Calculated with SevenNet-l3i5 in SevenNet 0.13.0, the bulk modulus and density of 16 crystals of space group Cm are collected in the table below.

```
crystal,bulk modulus (GPa),density (g/cm³)
WMoSi2Ge2,202.95,9.17
WSiGe,200.33,10.86
AlGa4InN6,165.75,5.74
Al2Ga2GeO8,157.53,4.68
ZrHfTi2Si8,147.29,5.30
AlGaIn3N5,145.40,6.06
Ga6PN5,136.94,5.59
ScZr3Hf4Si4Ge4,129.81,8.20
MgZn5O6,127.51,5.00
ZrHfPb2O6,118.78,8.66
Ga5AsP4,69.41,4.26
AlGa2In2As5,54.62,4.92
Mg4TeSeS2,44.28,2.87
Al2Ga2InSb4As,42.39,4.84
AlGa2InSb3As,41.59,5.03
Ta2Nb4S15,36.71,4.12
```

Of all entries, WSiGe has the highest density at 10.86 g/cm³, while Mg4TeSeS2 has the lowest at 2.87 g/cm³. By and large, bulk modulus increases along with density across these crystals. One exception: ZrHfPb2O6 has the higher density (8.66 g/cm³ against 4.68 g/cm³ for Al2Ga2GeO8), yet its bulk modulus (118.78 GPa) is lower than that of Al2Ga2GeO8 (157.53 GPa). AlGa2InSb3As and Ga5AsP4 form a further exception. AlGa2InSb3As has the higher density (5.03 g/cm³ against 4.26 g/cm³), yet its bulk modulus (41.59 GPa) is lower than that of Ga5AsP4 (69.41 GPa). Averaged over the 4 crystals that contain silicon, the density is 8.38 g/cm³, against 5.15 g/cm³ for the rest. With a density of 5.00 g/cm³ for MgZn5O6 and 5.03 g/cm³ for AlGa2InSb3As, the two are close in density. Their bulk moduli, 127.51 GPa and 41.59 GPa, are not.